Calculations with VASP at the r2SCAN level furnish the band gap on the k-point mesh and maximum atomic spin moment of the 10 crystals of space group P6_3cm collected in the following table. Before these calculations, the structures were relaxed using PBE+U. A gap below 0.1 eV counts as zero. It should be borne in mind that the mean atomic mass follows from the formula rather than from the calculations.

| crystal | gap on the k-point mesh (eV) | mean atomic mass (u) | max. spin moment of an atom (μB) |
|---|---|---|---|
| VAg8O6 | 0.00 | 67.33 | 0.0 |
| Cs2Rb6VO6 | 0.00 | 61.70 | 0.0 |
| Sc2V3InO9 | 0.39 | 33.44 | 1.8 |
| Na2Li6CrO6 | 1.97 | 15.71 | 1.8 |
| Li8CrO6 | 1.88 | 13.57 | 1.8 |
| K8CrO6 | 1.31 | 30.72 | 1.9 |
| Na2Li6MnO6 | 0.90 | 15.90 | 2.7 |
| Na8MnO6 | 0.72 | 22.32 | 2.7 |
| La2LuCr3O9 | 0.00 | 50.18 | 3.0 |
| Mn3Cr2InO9 | 0.00 | 35.17 | 3.8 |

The mean atomic mass and the band gap on the k-point mesh broadly move in opposite directions: where the one is higher, the other is usually smaller. Compare Na2Li6CrO6 with Li8CrO6: the mean atomic mass is higher for Na2Li6CrO6 (15.71 u, against 13.57 u), whereas the band gap on the k-point mesh is larger (1.97 eV, against 1.88 eV). For the other crystals the mean band gap on the k-point mesh is 0.35 eV, while for the 3 that contain lithium it is 1.58 eV.